# Degree of spin polarisation near the Fermi level and maximum zone-centre phonon frequency without LO shift of crystals of two elements

The following table gathers 13 crystals of two elements, together with their degree of spin polarisation near the Fermi level and maximum zone-centre phonon frequency without LO shift as calculated at the PBEsol level in VASP 6.6.1.

```
crystal     structure  degree of spin polarisation (%)  max. phonon at Γ, no LO shift (cm⁻¹)
CoW3            Fm-3m                             14.0                                   200
Ta2Co    antifluorite                             11.4                                   227
Al3Mo      Cu3Au type                             37.9                                   352
Co2Pd       CdI2 type                             59.5                                   298
NiAg             R-3m                             48.6                                   249
Co2Ag          I4/mmm                             60.4                                   265
FeNi2       CdI2 type                             51.3                                   298
NiAg          WC type                             50.1                                   242
Co2Sb          P4/nmm                             49.8                                   254
CoO         rock salt                             68.9                                   189
TiCu             Pmma                              0.8                                   276
SmCd        CsCl type                             87.2                                   109
VAu            P4/nmm                             10.9                                   220
```

Knowing the maximum zone-centre phonon frequency without LO shift of a crystal here tells you little about its degree of spin polarisation near the Fermi level, since the two show no clear connection.